The table below lists the minimum direct gaps of 13 crystals of four elements, calculated with PBE in GPAW. The calculations were performed on structures that had been relaxed with PBE+D3(BJ) beforehand. Unlike the other columns, the mean atomic mass is not a result of the calculations but is obtained from the formula of each crystal.

```
crystal              minimum direct gap (eV)  mean atomic mass (u)
WMoTeSe3 (P3m1)                        0.958                107.38
Mo2TeSe2S (P3m1)                       0.810                 84.92
LiAs2HO6 (R32)                         0.936                 25.38
ZrHfSnSe6 (P3m1)                       0.925                 95.81
BiSbSe2Cl2 (P2_1/m)                    1.486                 93.26
BiSbSe2I2 (Pmc2_1)                     1.421                123.75
W3MoSe6S2 (P3m1)                       1.339                 98.78
Ga2In2TeSe3 (Cm)                       0.329                 91.70
InSbPN (P3m1)                          0.319                 70.39
ScTa2BiSe8 (P2)                        0.489                103.97
LiP2HO6 (R32)                          3.304                 16.59
ScInTeSe2 (R3m)                        1.308                 89.06
ScSb3Te4Se2 (Pm)                       0.632                107.86
```

Of all entries, LiP2HO6 has the largest minimum direct gap and InSbPN the smallest minimum direct gap, at 3.304 eV and 0.319 eV respectively. The data do not indicate a systematic dependence of the mean atomic mass on the minimum direct gap. Although LiAs2HO6 and ZrHfSnSe6 are close in minimum direct gap, at 0.936 eV and 0.925 eV, their mean atomic mass differs markedly, being 25.38 u and 95.81 u respectively.

Calculations of this type leave open whether all of these crystals can be made. Several of them exist only on paper.